## Crystals of three elements: densities of states near the Fermi level

The following table gives calculated densities of states near the Fermi level for 10 crystals of three elements. The calculations used WC and were carried out with FLEUR. The crystal structures were relaxed beforehand with PBEsol. Mean atomic masses are derived from the formulas and do not depend on the calculations.

```
crystal   structure  mean atomic mass (u)  DOS within 0.2 eV of the Fermi level (states/eV per atom)
AlIn3P4        Pmmm                    62                                                      0.332
TaVN2        P4/mmm                    65                                                      0.725
CoNiSi4        R-3m                    38                                                      0.179
LiAlCu2     Heusler                    40                                                      0.275
ZrTaC2        P-6m2                    74                                                      0.703
LiPd2Sn     Heusler                    85                                                      0.397
Hf3Ti2N5       R-3m                    70                                                      0.379
TaRuO4         Cmmm                    58                                                      0.640
Al2RhRu      P4/mmm                    64                                                      0.397
TiIrO4         Cmmm                    51                                                      0.367
```

Values of the density of states near the Fermi level lie between 0.179 states/eV per atom, for CoNiSi4, and 0.725 states/eV per atom, for TaVN2. In general, a higher mean atomic mass is accompanied by a higher density of states near the Fermi level, with some exceptions. The tendency does not hold for LiPd2Sn and TaVN2. Although the mean atomic mass of LiPd2Sn is higher (85 u compared with 65 u), its density of states near the Fermi level, 0.397 states/eV per atom, is lower than that of TaVN2, 0.725 states/eV per atom. Hf3Ti2N5 and TaRuO4 also do not follow the tendency. The mean atomic mass of Hf3Ti2N5 is 70 u and that of TaRuO4 is 58 u, so Hf3Ti2N5 has the higher mean atomic mass. Its density of states near the Fermi level, however, is 0.379 states/eV per atom, which is lower than the 0.640 states/eV per atom of TaRuO4.